We calculated the band gap and volume per atom for 6 crystals of space group Pm-3m that contain oxygen, using PBE in VASP, and collected the results in the table that follows. The band gaps from PBE are usually on the small side compared with measured ones.

```json
[
  {"crystal": "Ba3PbO", "band gap (eV)": 0.0, "volume per atom (Å³)": 34.2},
  {"crystal": "Sr4SO3", "band gap (eV)": 2.7, "volume per atom (Å³)": 20.7},
  {"crystal": "Ca4SO3", "band gap (eV)": 2.9, "volume per atom (Å³)": 16.8},
  {"crystal": "ZnSn3O4", "band gap (eV)": 0.0, "volume per atom (Å³)": 15.4},
  {"crystal": "Mg4SO3", "band gap (eV)": 3.6, "volume per atom (Å³)": 12.0},
  {"crystal": "Mg3NiO4", "band gap (eV)": 0.0, "volume per atom (Å³)": 9.4}
]
```

As far as this table goes, the volume per atom and the band gap have no clear connection. Of the crystals here, 3 contain sulfur. Their mean band gap is 3.1 eV, against 0.0 eV for the others. Take Mg4SO3 3.6 eV, Ca4SO3 2.9 eV, Sr4SO3 2.7 eV: only one element changes, down its group, and the band gap drops steadily along the way.